Below are the formation energy and density of 9 crystals of four elements. We calculated them with PBE+D3(BJ), using VASP 6.6.1.

```
crystal             formation energy (eV/atom)  density (g/cm³)
TaWSeS3 (Cm)                            -0.952             8.09
Mo2TeSe2S (R3m)                         -0.621             7.02
Hf3TiSe5S3 (P3m1)                       -1.408             6.66
TaSnTeS3 (P3m1)                         -0.484             6.58
ZrSnTeSe3 (P2_1/m)                      -0.751             5.97
LiGaSb2Se5 (P3m1)                       -0.477             5.79
AsPTeSe2 (Cm)                           -0.018             5.58
AlGa3In2As6 (P31m)                      -0.256             5.14
Ga2InSe2S (Cm)                          -0.566             4.90
```

Here formation energy and density mostly move in opposite directions. A higher formation energy usually comes with a lower density. LiGaSb2Se5 is an exception. Its formation energy is higher than that of Ga2InSe2S (-0.477 eV/atom against -0.566 eV/atom). Yet its density is higher: 5.79 g/cm³ against 4.90 g/cm³. For the 3 crystals that contain gallium, the density averages 5.28 g/cm³. For all the others it averages 6.65 g/cm³.